## Computed gap between filled and empty levels and outward shift of the neighbours for a set of silicon vacancies in crystals that contain nitrogen

The table lists the gap between filled and empty levels and outward shift of the neighbours of 20 silicon vacancies in crystals that contain nitrogen, all calculated with PBEsol in VASP.

```
crystal,crystal structure,defect,gap between filled and empty levels (eV),mean outward shift of neighbours (Å)
Si3Ge3N8,Pm,"Si vacancy (site 3 of 3), cell of 27 atoms",0.00,0.084
Si2GeN4,Imma,"Si vacancy (6-fold site), cell of 27 atoms",0.00,0.184
Zn2SiGeN4,Pc,"Si vacancy, cell of 31 atoms",0.00,0.219
Si5GeN8,I-4,"Si vacancy (site 2 of 2), cell of 27 atoms",0.00,0.182
MgSiN2,Pna2_1,"Si vacancy, cell of 31 atoms",0.00,0.209
Mg2SiGeN4,I-4,"Si vacancy, cell of 39 atoms",0.22,0.355
Mg2SiSnN4,I-4,"Si vacancy, cell of 39 atoms",0.02,0.403
HfSi5N8,I-4,"Si vacancy (site 1 of 2), cell of 27 atoms",0.29,-0.116
BeSiN2,I-42d,"Si vacancy, cell of 31 atoms",3.47,0.647
HfSi2N4,R3m,"Si vacancy (3-fold site), cell of 27 atoms",1.94,0.364
SiGeN2O,Cm,"Si vacancy, −2.25% biaxial strain in the (100) plane, cell of 29 atoms",0.05,-0.061
Si5SnN8,Pm,"Si vacancy (site 2 of 5), cell of 27 atoms",1.73,-0.055
Si3N4,I-43d,"Si vacancy, cell of 27 atoms",0.00,0.121
Si2GeSn3N8,Imm2,"Si vacancy, cell of 27 atoms",1.56,0.482
HfSi2Ge2SnN8,P1,"Si vacancy (site 2 of 2), cell of 27 atoms",0.07,0.274
Si4GeSnN8,Pm,"Si vacancy (site 1 of 4), cell of 27 atoms",0.00,0.239
SrSiN2,P2_1/c,"Si vacancy, cell of 31 atoms",0.00,0.249
Ge2SiN4,P2_1/m,"Si vacancy, cell of 27 atoms",0.00,0.060
Si5CN8,I-4,"Si vacancy (site 2 of 2), cell of 55 atoms",0.26,0.002
LiSi2N3,Cmc2_1,"Si vacancy, cell of 35 atoms",0.04,0.154
```

The gap between filled and empty levels does not follow the outward shift of the neighbours in any clear way within this set.